### Chlorine-doped crystals and their distance to the site's neighbours and change in volume per atom

For 12 chlorine-doped crystals, we calculated the distance to the site's neighbours and change in volume per atom with PET-OMat-S as implemented in UPET 0.3.1.

```
crystal      crystal structure                      defect  mean distance to neighbours (Å)  change in volume (%)
SnPbSeS                   Pmm2  Cl-doped, cell of 32 atoms                           3.1383                  0.59
KY2CuS4                   Cmcm  Cl-doped, cell of 32 atoms                           2.9373                  0.17
Zn3Cd2Te2S3                R3m  Cl-doped, cell of 40 atoms                           2.8309                 -0.09
PdTe2                CdI2 type  Cl-doped, cell of 54 atoms                           2.7067                 -0.28
TiMoP2                    Imm2  Cl-doped, cell of 36 atoms                           2.5363                  0.29
LiI                   wurtzite  Cl-doped, cell of 36 atoms                           2.4561                 -2.39
WC                     WC type  Cl-doped, cell of 36 atoms                           2.3195                  1.94
GeO2                    rutile  Cl-doped, cell of 24 atoms                           2.3057                  8.06
SiC                zinc blende  Cl-doped, cell of 54 atoms                           2.2993                  1.65
TiNbB4                  P6/mmm  Cl-doped, cell of 24 atoms                           2.2147                  7.64
MgSiO3                    C2/m  Cl-doped, cell of 30 atoms                           2.0745                  1.31
BN                 zinc blende  Cl-doped, cell of 32 atoms                           1.8887                  3.69
```

The largest distance to the site's neighbours in the table belongs to Cl-doped SnPbSeS, at 3.1383 Å, and the smallest distance to the site's neighbours to Cl-doped BN, at 1.8887 Å. A larger change in volume per atom generally goes with a smaller distance to the site's neighbours, although not in every case. A departure from this pattern appears for Cl-doped SnPbSeS and Cl-doped LiI. The change in volume per atom is larger for Cl-doped SnPbSeS (0.59 %) than for Cl-doped LiI (-2.39 %), yet the distance to the site's neighbours is larger for Cl-doped SnPbSeS (3.1383 Å) than for Cl-doped LiI (2.4561 Å). Averaged over the 3 crystals that contain sulfur, the distance to the site's neighbours is 2.9688 Å, against 2.3113 Å for the rest.